# Ionisation energy, electron affinity and minimum direct gap across films that contain nitrogen, as calculated

Using PBE0@PBE as implemented in GPAW, we computed the ionisation energy, electron affinity and minimum direct gap of 8 films that contain nitrogen, and the table shows them side by side. All geometries had first been relaxed with PBEsol, a different method from the one used here.

```
crystal              crystal structure                    film  ionisation energy (eV)  electron affinity (eV)  minimum direct gap (eV)
Al5InN6(010)                      C2/m                  13.3 Å                     5.6                   3.455                     2.14
MgSiN2(100)                     Pna2_1                   5.3 Å                     6.1                   1.812                     4.33
MgGeN2(100)                     Pna2_1                  13.7 Å                     6.1                   2.723                     3.46
Y2Si3N4O3(100)                 P-42_1m                   3.8 Å                     6.3                   1.699                     4.68
Al2Ga5In3N10(11-20)                  –  8 Å, Al at the surface                     6.7                   3.876                     2.85
CsCSN(100)                        Pnma                   4.0 Å                     7.0                   1.014                     5.97
Ga3AlN4(11-20)                    P3m1                   7.9 Å                     7.0                   3.079                     3.93
Si2N2O(110)                     Cmc2_1                  18.8 Å                     8.1                   2.063                     6.24
```

No other crystal in the table reaches the minimum direct gap of Si2N2O(110), 6.24 eV, and none falls below that of Al5InN6(010), 2.14 eV. As a rule, though not without exceptions, the minimum direct gap is smaller where the electron affinity is larger.

One pair that goes against it is Si2N2O(110) and Y2Si3N4O3(100). Although Si2N2O(110) has the larger electron affinity, 2.063 eV compared with 1.699 eV, its minimum direct gap of 6.24 eV is larger than the 4.68 eV of Y2Si3N4O3(100). A mean minimum direct gap of 2.97 eV for the 3 crystals that contain aluminium stands against 4.94 eV for all the others.